The mean nearest-neighbour distance and Poisson's ratio in the following table were computed in VASP with PBEsol, for 10 crystals of two elements.

| crystal | structure | mean nearest-neighbour distance (Å) | Poisson's ratio |
|---|---|---|---|
| LuMg3 | Cu3Au type | 3.233 | 0.34 |
| Na3Sb | Fm-3m | 3.224 | 0.28 |
| Rh2Bi | antifluorite | 2.651 | 0.39 |
| VRu | CsCl type | 2.572 | 0.36 |
| TaCo3 | Cu3Au type | 2.537 | 0.27 |
| NiSi | P4/mmm | 2.452 | 0.43 |
| Al3Ni5 | Cmmm | 2.427 | 0.30 |
| In2O3 | R-3 | 2.126 | 0.30 |
| MoO2 | Fd-3m | 2.036 | 0.36 |
| TiN | zinc blende | 1.972 | 0.33 |

Comparing the mean nearest-neighbour distance with the Poisson's ratio, there is no clear relation between them for this set of crystals. The mean nearest-neighbour distance is almost the same for VRu and TaCo3, 2.572 Å and 2.537 Å, while the Poisson's ratio differs clearly, 0.36 against 0.27. NiSi has the highest Poisson's ratio in the table, 0.43, and TaCo3 the lowest, 0.27.